The table below lists the surface energy and mean nearest-neighbour distance of 14 films with (001) faces that contain platinum. I calculated all values with PET-OMAD-S in UPET 0.3.1.

```
crystal       crystal structure    film  surface energy (J/m²)  mean nearest-neighbour distance (Å)
NbPt2(001)                 Immm   8.5 Å                   2.17                                2.739
PtPb4(001)                 Ccce   6.7 Å                   0.57                                2.713
Pt(001)                     fcc   5.9 Å                   2.06                                2.710
PdPtTe4(001)             P2_1/c   9.8 Å                   0.34                                2.686
BaPtAs(001)               P2_13   6.7 Å                   0.72                                2.656
VPt2(001)                  Immm   8.4 Å                   2.32                                2.650
BaPtGe(001)               P2_13  10.1 Å                   0.88                                2.637
PtSn4(001)                 Ccce   6.5 Å                   0.76                                2.636
Cu2Pt(001)               P2_1/m  12.8 Å                   1.43                                2.547
ZrPtSi(001)                Pnma  11.3 Å                   2.37                                2.545
AlPt(001)                 P2_13   4.9 Å                   1.55                                2.503
Pt2SiGe(001)             P2_1/c   3.7 Å                   1.15                                2.413
Li2Pt3B(001)             P4_332  10.1 Å                   1.66                                2.249
PtP2(001)                  Pa-3   5.7 Å                   1.43                                2.211
```

If I sort the table by surface energy, ZrPtSi(001) comes out on top at 2.37 J/m² and PdPtTe4(001) at the bottom at 0.34 J/m². In this table I find no clear connection between the surface energy and the mean nearest-neighbour distance.